Point defects in crystals that contain arsenic and their calculated outward shift of the neighbours, maximum shift of a host atom and maximum gap near the Fermi level

This table gives the outward shift of the neighbours, maximum shift of a host atom and maximum gap near the Fermi level of 11 point defects in crystals that contain arsenic, as obtained from PBEsol calculations carried out in GPAW 26.7.0.

| crystal | crystal structure | defect | mean outward shift of neighbours (Å) | max. shift of a host atom (Å) | max. gap near the Fermi level (eV) |
|---|---|---|---|---|---|
| Al3In2Sb2As3 | Cm | In vacancy (next to 4 As), cell of 29 atoms | −0.3 | 0.425 | 0.66 |
| AlGa4As5 | I-4 | As vacancy (next to 4 Ga), cell of 29 atoms | −0.3 | 0.373 | 0.35 |
| GaAs | wurtzite | Ga vacancy, cell of 35 atoms | −0.3 | 0.338 | 0.36 |
| In2AsP | P3m1 | P vacancy, cell of 35 atoms | −0.3 | 0.754 | 0.22 |
| Al8BiAs7 | Pmm2 | Al vacancy (site 3 of 6), cell of 31 atoms | −0.2 | 0.287 | 0.46 |
| As2S3 | – | S vacancy (site 2 of 2), sheet, cell of 29 atoms | −0.2 | 0.821 | 1.86 |
| LiMgAs | half-Heusler | Mg-on-Li antisite, cell of 24 atoms | 0.0 | 0.055 | 1.23 |
| AlGaInAs3 | Cm | Al-on-Ga antisite (site 2 of 2), cell of 24 atoms | 0.0 | 0.010 | 0.40 |
| AlGaSbAs | R3m | Al-on-Ga antisite, cell of 28 atoms | 0.0 | 0.013 | 0.43 |
| AlAs | zinc blende | Al-on-As antisite, cell of 54 atoms | 0.1 | 0.090 | 0.35 |
| AlGa2As3 | Imm2 | As-on-Ga antisite, −1% biaxial strain in the (001) plane, cell of 30 atoms | 0.1 | 0.142 | 0.44 |

Looking down the table, one sees that the outward shift of the neighbours mostly runs opposite to the maximum shift of a host atom: crystals with a larger maximum shift of a host atom usually have a smaller outward shift of the neighbours. The S vacancy in As2S3 is an exception to this trend: its maximum shift of a host atom is larger than that of the As vacancy in AlGa4As5 (0.821 Å against 0.373 Å), yet its outward shift of the neighbours is larger (−0.2 Å against −0.3 Å). The comparison of the Al-on-As antisite in AlAs with the Al-on-Ga antisite in AlGaInAs3 gives a further counterexample. The maximum shift of a host atom is larger for the Al-on-As antisite in AlAs (0.090 Å) than for the Al-on-Ga antisite in AlGaInAs3 (0.010 Å), while the outward shift of the neighbours is larger for the Al-on-As antisite in AlAs (0.1 Å) than for the Al-on-Ga antisite in AlGaInAs3 (0.0 Å).